# Calculated degree of spin polarisation near the Fermi level, mean nearest-neighbour distance and maximum atomic spin moment of crystals of three elements

The table lists the degree of spin polarisation near the Fermi level, mean nearest-neighbour distance and maximum atomic spin moment of 7 crystals of three elements, as calculated with PBE in VASP 6.6.1. The column of mean atomic masses is taken from the formulas and does not stem from the calculations.

```
crystal    structure  degree of spin polarisation (%)  mean nearest-neighbour distance (Å)  max. spin moment of an atom (μB)  mean atomic mass (u)
GdScSb4         Amm2                             20.1                                3.131                              6.73                   115
Fe3NiB4           Pm                             62.9                                1.958                              0.99                    34
Fe3CoPt4        C2/m                             40.2                                2.674                              3.02                   126
Mn2Fe3Ni5       P2/m                             35.3                                2.506                              3.31                    57
Fe2CoNi         Imm2                             57.6                                2.468                              2.46                    57
Na2VF6         P-3m1                            100.0                                1.995                              0.96                    23
CsTiBr3     P6_3/mmc                             83.0                                2.914                              1.15                    84
```

The highest degree of spin polarisation near the Fermi level in the table is found for Na2VF6 (100.0 %), the lowest for GdScSb4 (20.1 %). Crystals with a higher degree of spin polarisation near the Fermi level tend to have a smaller maximum atomic spin moment. An exception is formed by CsTiBr3 and Fe3NiB4: the degree of spin polarisation near the Fermi level of CsTiBr3 (83.0 %) is higher than that of Fe3NiB4 (62.9 %), yet its maximum atomic spin moment (1.15 μB) is larger than that of Fe3NiB4 (0.99 μB).